## Surface energy and work function in films with (100) faces

The table below lists 15 films with (100) faces. For each crystal it gives the surface energy and work function. All values were calculated with PBE in CP2K.

```
crystal	crystal structure	film	surface energy (J/m²)	work function (eV)
BiSbTe3(100)	Immm	6.8 Å	0.19	4.605
RuAs2(100)	Pnnm	10.9 Å	1.93	4.810
SiGe2Pb(100)	Pmn2_1	6.3 Å	0.58	4.178
Ti3Pt3SiGe2(100)	I-4m2	6.3 Å	2.01	4.150
Sr3Hg2(100)	P4/mbm	4.6 Å	0.49	2.681
CsRb(100)	P4/mmm	13.9 Å	0.07	2.115
LuNi2B2C(100)	I4/mmm	3.5 Å	2.17	4.360
Zr4CoAu(100)	I422	6.7 Å	1.70	3.170
Zr4Hf2C3N3(100)	C2/m	9.8 Å	3.20	3.224
Pt2Si(100)	I4/mmm	9.9 Å	1.62	5.265
Sc4AlN5(100)	C2/m	9.1 Å	3.34	3.279
Hf5C2N3(100)	R-3m	11.2 Å	3.42	4.905
TaGa3(100)	I4/mmm	7.7 Å	1.40	4.420
CoB(100)	Pnma	12.9 Å	3.07	3.741
HfNb2C3(100)	C2/m	4.8 Å	3.44	3.676
```

Let us start with the surface energy. HfNb2C3(100) has the highest surface energy in the table, at 3.44 J/m². CsRb(100) has the lowest, at 0.07 J/m². Sorting the crystals by work function does not sort them by surface energy. No clear link between the two appears here. The table contains 3 crystals that contain hafnium. For these, the mean surface energy comes to 3.35 J/m². For all others it comes to 1.55 J/m².